Calculated with r2SCAN+D3(BJ)-ATM in the unnamed plane-wave code, the distance to the site's neighbours and change in volume per atom of 9 point defects in crystals that contain aluminium are summarized in the following table.

```
crystal	crystal structure	defect	mean distance to neighbours (Å)	change in volume (%)
Al5GaAs2P4	P3m1	20% Zn	2.4273	-0.570
MgAlInSe4	I-4	Si-doped, cell of 56 atoms	2.2882	0.809
GaAlN2	P-4m2	Zn-doped, cell of 32 atoms	2.0006	0.871
AlCdBiTe	R3m	Br-doped, cell of 28 atoms	2.9090	1.083
Ti4AlN3	P6_3/mmc	25% In	2.9717	1.204
AlCd2AgTe4	Pmm2	I-doped, cell of 32 atoms	3.0924	1.431
NbAlO4	C2/m	P-doped, cell of 48 atoms	2.2740	2.436
V2AlC	P6_3/mmc	P-doped, cell of 32 atoms	2.1661	3.148
AlIn2N3	Cm	16.7% Si	2.4513	10.668
```

At 10.668 %, the change in volume per atom of AlIn2N3 with 16.7% Si is the largest in the table. That of Al5GaAs2P4 with 20% Zn, −0.570 %, is the smallest. Comparing the distance to the site's neighbours with the change in volume per atom across the table reveals no clear trend. The distance to the site's neighbours hardly distinguishes Al5GaAs2P4 with 20% Zn (2.4273 Å) from AlIn2N3 with 16.7% Si (2.4513 Å), but the change in volume per atom does, at −0.570 % and 10.668 %. The 3 crystals that contain nitrogen have a mean change in volume per atom of 4.248 %, compared with 1.389 % for the rest.